## Computed change in volume per atom, distance to the site's neighbours and substitution energy for a set of point defects in crystals that contain tantalum

Each of the 11 point defects in crystals that contain tantalum in the table has its change in volume per atom, distance to the site's neighbours and substitution energy from a calculation with PBEsol, run in the unnamed plane-wave code.

\begin{tabular}{lrrrrr}
\hline
crystal & crystal structure & defect & change in volume (\%) & mean distance to neighbours (Å) & substitution energy (eV) \\
\hline
Ta2O5 & C2/c & Cu-doped, cell of 42 atoms & -1.6 & 1.9311 & 12.373 \\
LiTaO3 & R3c & Ga-doped, cell of 40 atoms & 1.3 & 2.0417 & 4.327 \\
TaNbN2 & P-6 & C-doped, cell of 36 atoms & 0.3 & 2.1346 & 1.683 \\
Sr2TaGaO6 & I4/m & F-doped, cell of 30 atoms & 1.0 & 2.1563 & 1.557 \\
TaNO & P2\_1/c & Zr-doped, cell of 24 atoms & 1.4 & 2.1666 & 0.444 \\
TaC & rock salt & Zr-doped, cell of 54 atoms & 0.5 & 2.2669 & -0.699 \\
ZrTa5C6 & P-3m1 & S-doped, cell of 48 atoms & 1.8 & 2.4373 & 1.177 \\
TiTaSi4 & F222 & Ni-doped, cell of 36 atoms & 0.0 & 2.7800 & 0.841 \\
TaGe2 & P6\_222 & In-doped, cell of 27 atoms & 1.5 & 2.8361 & 0.955 \\
TaAl3 & I4/mmm & Hg-doped, cell of 36 atoms & 1.2 & 2.8542 & 1.153 \\
Ta3Au & Pm-3n & Hf-doped, cell of 32 atoms & 0.5 & 3.0346 & -0.382 \\
\hline
\end{tabular}

There is a tendency for the distance to the site's neighbours to be smaller in crystals whose substitution energy is higher. The tendency does not hold for Hg-doped TaAl3 and Zr-doped TaC. The substitution energy of Hg-doped TaAl3 is higher (1.153 eV against -0.699 eV), but its distance to the site's neighbours is larger (2.8542 Å against 2.2669 Å).

Defect energies here are for neutral defects, with atoms exchanged against the pure elements.